The table below lists density, lattice parameter c, formation energy and minimum direct gap for 11 crystals of space group Pmmm that contain oxygen. These are calculated values, obtained with PBEsol using the unnamed plane-wave code.

| crystal | density (g/cm³) | c (Å) | formation energy (eV/atom) | minimum direct gap (eV) |
|---|---|---|---|---|
| Zr3HfO8 | 7.441 | 7.15 | −3.4807 | 3.4 |
| BaSrHfSnO6 | 7.394 | 5.81 | −2.8615 | 3.6 |
| BaSrZrPbO6 | 6.952 | 5.94 | −2.5391 | 2.0 |
| BaSrHfTiO6 | 6.928 | 5.69 | −3.3069 | 2.5 |
| BaSrZrHfO6 | 6.894 | 5.86 | −3.3765 | 3.5 |
| BaSrZrSnO6 | 6.296 | 5.82 | −2.8401 | 3.7 |
| Zr3TiO8 | 5.979 | 7.04 | −3.3026 | 1.8 |
| Zr3SiO8 | 5.867 | 6.81 | −2.9569 | 1.4 |
| BaSrZrTiO6 | 5.773 | 5.71 | −3.2809 | 2.4 |
| Ti2GeSnO8 | 5.418 | 6.54 | −2.3911 | 1.4 |
| TiGeO4 | 5.151 | 6.41 | −2.4226 | 1.4 |

- On the whole, the minimum direct gap rises along with the density: where the density is higher, the minimum direct gap is usually larger too.
- An example that does not fit is Zr3HfO8 against BaSrZrSnO6: 7.441 g/cm³ against 6.296 g/cm³ in density, but 3.4 eV against 3.7 eV in minimum direct gap, so the minimum direct gap of Zr3HfO8 is smaller.
- The density is almost identical for BaSrHfTiO6 (6.928 g/cm³) and BaSrZrHfO6 (6.894 g/cm³), while the minimum direct gap is quite different: 2.5 eV against 3.5 eV.
- Averaged over the 4 entries that contain hafnium, the minimum direct gap is 3.2 eV, compared with 2.0 eV for the remaining ones.